Table 1 lists the effective electron mass and mean nearest-neighbour distance of 8 crystals that contain calcium. I calculated all values with revPBE in SIESTA.

| crystal | structure | electron mass (mₑ) | mean nearest-neighbour distance (Å) |
|---|---|---|---|
| CaCrO4 | I4_1/amd | 1.5 | 1.799 |
| CaSnF6 | R-3 | 0.9 | 2.069 |
| CaAg2O2 | C2/c | 0.8 | 2.152 |
| BaCaTi2O6 | Cmcm | 0.6 | 2.133 |
| BaCa2Ti3O9 | Cmmm | 0.6 | 2.122 |
| Ca4ZnO5 | I4/m | 0.4 | 2.331 |
| Ca2ZrSnO6 | P4/mmm | 0.3 | 2.227 |
| CaCdSeS | Pmm2 | 0.2 | 2.691 |

- Of the crystals in the table, CaCdSeS has the largest mean nearest-neighbour distance, 2.691 Å, and CaCrO4 has the smallest, 1.799 Å.
- On the whole, the effective electron mass falls as the mean nearest-neighbour distance rises: where the mean nearest-neighbour distance is larger, the effective electron mass is mostly smaller.
- This does not hold for CaAg2O2 and BaCa2Ti3O9. Although CaAg2O2 has the larger mean nearest-neighbour distance (2.152 Å against 2.122 Å), its effective electron mass (0.8 mₑ) is larger than that of BaCa2Ti3O9 (0.6 mₑ).